Using Quantum ESPRESSO at the PBEsol+D3(BJ) level, I obtained the minimum direct gaps of 9 crystals of three elements, as listed below. All structures were first relaxed with r2SCAN, and I used them as they were. I obtained the mean atomic mass from the formula of each crystal, not from the calculations.

| crystal | structure | minimum direct gap (eV) | mean atomic mass (u) |
|---|---|---|---|
| CdGeP2 | I-42d | 0.74 | 61.75 |
| Cd4SeS3 | P-43m | 0.76 | 78.10 |
| RbCdBr3 | P6_3mc | 2.66 | 87.52 |
| K2SnBr6 | P2_1/c | 1.77 | 75.15 |
| NaMgSb | P4/nmm | 1.13 | 56.35 |
| MgZn5Se6 | Pmm2 | 1.33 | 68.75 |
| Ga3InP4 | P3m1 | 0.61 | 55.99 |
| Cd2TeSe | P-4m2 | 0.32 | 107.85 |
| MgCdTe2 | R3m | 1.20 | 97.98 |

The mean atomic mass and the minimum direct gap do not appear to be related in any clear way here. Among these crystals, the minimum direct gap of RbCdBr3 is largest, at 2.66 eV, while that of Cd2TeSe is smallest, at 0.32 eV.